Using VASP with G0W0@PBE, we calculated the band gaps of 11 crystals that contain titanium. The results are tabulated here. Crystal structures were relaxed beforehand with r2SCAN+D3(BJ). No calculation enters the mean atomic mass, which is fixed by the formula.

```
crystal         band gap (eV)  mean atomic mass (u)
MgTiO3 (P4mm)             4.5                 24.03
TiS3 (P2_1/m)             1.0                 36.01
TiCl4 (P2/c)              4.7                 37.93
TiCl4 (C2/c)              4.6                 37.93
ZrTiCl8 (P2)              5.0                 42.27
ZrTiS4 (P-3m1)            1.2                 44.56
TiSnS4 (P3m1)             1.4                 49.14
TiBr2Cl2 (C2)             3.9                 55.71
HfTiS4 (P-3m1)            1.2                 59.10
MgTiSe3 (P4mm)            1.9                 61.82
TiBr4 (C2/c)              3.6                 73.50
```

With 5.0 eV, the band gap of ZrTiCl8 is the largest in the set. At the other end, TiS3 has 1.0 eV. Within this table, mean atomic mass gives little indication of band gap. On average, band gap is 1.2 eV for the 4 crystals that contain sulfur and 4.0 eV for the rest.